## Crystals that contain oxygen: formation energy and net spin moment per atom

Calculations with PBEsol in the unnamed code gave the formation energy and net spin moment per atom of 7 crystals that contain oxygen. The table below shows the results.

| crystal | formation energy (eV/atom) | net moment per atom (μB) |
|---|---|---|
| Ba2ScRuO6 (Fm-3m) | −2.57 | 0.3 |
| TiV3O6 (R3) | −2.53 | 0.1 |
| ScAl2RuO6 (R3) | −2.52 | 0.1 |
| Y2CrCoO6 (P-6m2) | −2.45 | 0.5 |
| V2GeO4F2 (Pnma) | −2.28 | 0.4 |
| TaFePb2O6 (P4/mmm) | −1.81 | 0.4 |
| MgFeO2 (R-3m) | −1.81 | 1.0 |

Crystals with a higher formation energy mostly have a larger net spin moment per atom as well. The tendency does not hold for ScAl2RuO6 and Ba2ScRuO6. The formation energy of ScAl2RuO6 is higher: −2.52 eV/atom against −2.57 eV/atom. But its net spin moment per atom is smaller: 0.1 μB against 0.3 μB.